### Elastic constant C12, minimum direct gap, elastic constant C33 and elastic constant C13 of crystals of space group R-3

What this table holds is the elastic constant C12, minimum direct gap, elastic constant C33 and elastic constant C13 of 8 crystals of space group R-3. None of it is measured: every value comes from PBE calculations run in VASP.

| crystal | C12 (GPa) | minimum direct gap (eV) | C33 (GPa) | C13 (GPa) |
|---|---|---|---|---|
| Li2TaPO6 | 57 | 3.855 | 311.43 | 140 |
| Li2NbAsO6 | 58 | 2.874 | 303.03 | 96 |
| CaSnBi2O6 | 59 | 2.743 | 125.90 | 27 |
| Li6MoO6 | 67 | 2.546 | 151.10 | 60 |
| Ti2SnPbO6 | 86 | 2.094 | 118.86 | 44 |
| La2SnPbO6 | 91 | 2.999 | 114.34 | 37 |
| GaIn3O6 | 113 | 1.211 | 158.93 | 64 |
| ScAlO3 | 159 | 4.501 | 317.66 | 113 |

There is a tendency here: where the elastic constant C13 is higher, the elastic constant C33 is usually higher too. An exception is Li2TaPO6: its elastic constant C13 is higher than that of ScAlO3 (140 GPa against 113 GPa), yet its elastic constant C33 is lower (311.43 GPa against 317.66 GPa).